### Calculated density, mean nearest-neighbour distance and density of states near the Fermi level for crystals of space group P321

I calculated the density, mean nearest-neighbour distance and density of states near the Fermi level of 10 crystals of space group P321 with PBEsol. The program used was VASP. The results are collected in the table.

| crystal | density (g/cm³) | mean nearest-neighbour distance (Å) | DOS within 0.2 eV of the Fermi level (states/eV per atom) |
|---|---|---|---|
| LiAu2H6 | 8.2 | 1.8232 | 0.11 |
| LiAu2F6 | 6.7 | 1.9963 | 0.37 |
| LiAg2O6 | 5.7 | 1.9274 | 0.81 |
| LiAg2H6 | 4.8 | 1.8230 | 0.12 |
| LiAg2F6 | 4.7 | 1.9748 | 0.45 |
| LiIn2F6 | 4.6 | 2.0158 | 0.15 |
| LiIn2H6 | 3.9 | 1.9115 | 0.15 |
| LiAg2Cl6 | 3.8 | 2.4176 | 0.54 |
| LiCu2H6 | 3.7 | 1.6996 | 0.12 |
| Na2LiF6 | 2.7 | 2.0989 | 1.74 |

Of all crystals in the table, LiAg2Cl6 has the largest mean nearest-neighbour distance, at 2.4176 Å. LiCu2H6 has the smallest mean nearest-neighbour distance, at 1.6996 Å. The density of states near the Fermi level and the mean nearest-neighbour distance seem to rise together. There may be exceptions to this. Comparing LiAg2O6 and LiIn2F6 shows an exception. The density of states near the Fermi level is higher for LiAg2O6 (0.81 states/eV per atom) than for LiIn2F6 (0.15 states/eV per atom). The mean nearest-neighbour distance, however, is smaller for LiAg2O6 (1.9274 Å) than for LiIn2F6 (2.0158 Å).